For 8 crystals of space group Imm2, we calculated the heat capacity at 300 K, bulk modulus, estimated Vickers hardness and density with PET-OMAD-S, using UPET 0.3.1. The results are collected in the table below.

```
crystal    isobaric heat capacity at 300 K (J/(K·mol of atoms))  bulk modulus (GPa)  estimated Vickers hardness (GPa)  density (g/cm³)
Al3Sb2P                                                      22                  59                               4.7              3.8
In3AsP2                                                      23                  61                               4.4              5.1
B3PN2                                                        12                 264                              32.3              3.3
AlGaInSb3                                                    24                  46                               3.6              5.2
Ga3Sb2P                                                      23                  56                               4.9              5.3
AlIn2As3                                                     23                  57                               4.1              5.1
AlB2P3                                                       17                 128                              12.9              2.8
AlIn2P3                                                      22                  70                               5.0              4.1
```

In general, the heat capacity at 300 K is lower where the bulk modulus is higher, with some exceptions. An example that departs from the trend is In3AsP2. Its bulk modulus of 61 GPa lies above the 59 GPa of Al3Sb2P, yet its heat capacity at 300 K is higher: 23 J/(K·mol of atoms) against 22 J/(K·mol of atoms). The highest bulk modulus in the table belongs to B3PN2 (264 GPa), and the lowest to AlGaInSb3 (46 GPa).